Computed Poisson's ratio, mean nearest-neighbour distance and shear modulus for crystals that contain phosphorus

Below are Poisson's ratio, mean nearest-neighbour distance and shear modulus of 11 crystals that contain phosphorus. The values come from PBEsol calculations run in Quantum ESPRESSO.

| crystal | Poisson's ratio | mean nearest-neighbour distance (Å) | shear modulus (GPa) |
|---|---|---|---|
| CdP4 (P2_1/c) | 0.3023 | 2.270 | 29.50 |
| In2AsP (P-4m2) | 0.2975 | 2.577 | 28.33 |
| ZrCoP (half-Heusler) | 0.2901 | 2.442 | 89.20 |
| PdP2 (C2/c) | 0.2851 | 2.251 | 62.28 |
| Al6P5N (P31m) | 0.2841 | 2.171 | 49.62 |
| AlGaInP3 (Imm2) | 0.2748 | 2.396 | 42.08 |
| BaPH (R3m) | 0.2694 | 1.912 | 19.40 |
| AlGa2SbP2 (P3m1) | 0.2660 | 2.401 | 38.76 |
| RuP4 (P2_1/c) | 0.2313 | 2.212 | 108.11 |
| Ga3AsP2O12 (C2) | 0.2311 | 1.638 | 24.41 |
| B2PN (Pmc2_1) | 0.1470 | 1.690 | 217.24 |

In most pairs of crystals, the one with the larger mean nearest-neighbour distance also has the higher Poisson's ratio. The tendency does not hold for AlGa2SbP2 and PdP2. Despite a larger mean nearest-neighbour distance (2.401 Å against 2.251 Å), AlGa2SbP2 has a lower Poisson's ratio, 0.2660 against 0.2851. At the top of the Poisson's ratio range is CdP4 with 0.3023. At the bottom is B2PN with 0.1470.

Calculations like these say nothing about synthesis. Some of the crystals listed exist only on paper.